### Fermi velocity, volume per atom, net spin moment per atom and degree of spin polarisation near the Fermi level of crystals of space group P4/nmm

Using Quantum ESPRESSO 7.5 and PBE, the Fermi velocity, volume per atom, net spin moment per atom and degree of spin polarisation near the Fermi level were calculated for 6 crystals of space group P4/nmm. The results are tabulated below.

```
crystal  mean Fermi velocity (×10⁵ m/s)  volume per atom (Å³)  net moment per atom (μB)  degree of spin polarisation (%)
CoAg                              3.736                  14.5                      0.88                               57
NiPt                              2.786                  13.4                      0.49                               56
NiPd                              2.599                  13.2                      0.48                               67
CoCu                              3.489                  11.4                      0.81                               66
NiCu                              2.591                  11.4                      0.24                               64
FeNi                              3.064                  11.3                      1.59                               54
```

The Fermi velocities range from 2.591 ×10⁵ m/s for NiCu to 3.736 ×10⁵ m/s for CoAg. In general, the Fermi velocity rises with the net spin moment per atom, though not in every case. The trend does not hold for FeNi and CoAg. Although the net spin moment per atom of FeNi is larger (1.59 μB compared with 0.88 μB), its Fermi velocity of 3.064 ×10⁵ m/s is lower than the 3.736 ×10⁵ m/s of CoAg.